Using SIESTA 5.4.2 with WC, the net spin moments per atom were calculated for 16 crystals that contain niobium. The table below shows what came out. These calculations did not relax the structures themselves. The structures had already been relaxed with PBEsol. The mean atomic mass in the table comes from the formula of each crystal, not from the calculations.

\begin{tabular}{lrr}
\hline
crystal & net moment per atom (μB) & mean atomic mass (u) \\
\hline
NbVO4 (P-4m2) & 0.325 & 34.64 \\
TiNbCrN3 (P-3m1) & 0.358 & 39.13 \\
HfTi2NbO8 (Cmm2) & 0.046 & 41.26 \\
HfTi2NbO8 (C2/m) & 0.059 & 41.26 \\
TaNb2VO8 (Pm) & 0.204 & 45.47 \\
LiNbFeBiO6 (Pm) & 0.500 & 46.07 \\
Hf2TiNbO8 (Cmmm) & 0.074 & 52.15 \\
Nb4FeS8 (F-43m) & 0.322 & 52.61 \\
NbMnN (I4\_1md) & 0.000 & 53.95 \\
TaNb4VN6 (P4/mmm) & 0.084 & 57.30 \\
Nb3Co3Si2Ge (P-6) & 0.123 & 64.92 \\
NbCoCu (Imma) & 0.008 & 71.80 \\
TiNb2Co4Ag (R-3m) & 0.261 & 72.16 \\
Nb2Co2CuAg (Pmna) & 0.180 & 79.18 \\
Nb2Co2CuAg (Pmma) & 0.189 & 79.18 \\
NbCoAg (Imma) & 0.298 & 86.57 \\
\hline
\end{tabular}

The mean atomic mass and the net spin moment per atom show no clear connection in these results. We can split the table into two groups. The 3 crystals that contain hafnium have an average net spin moment per atom of 0.060 μB, and the other crystals average 0.219 μB.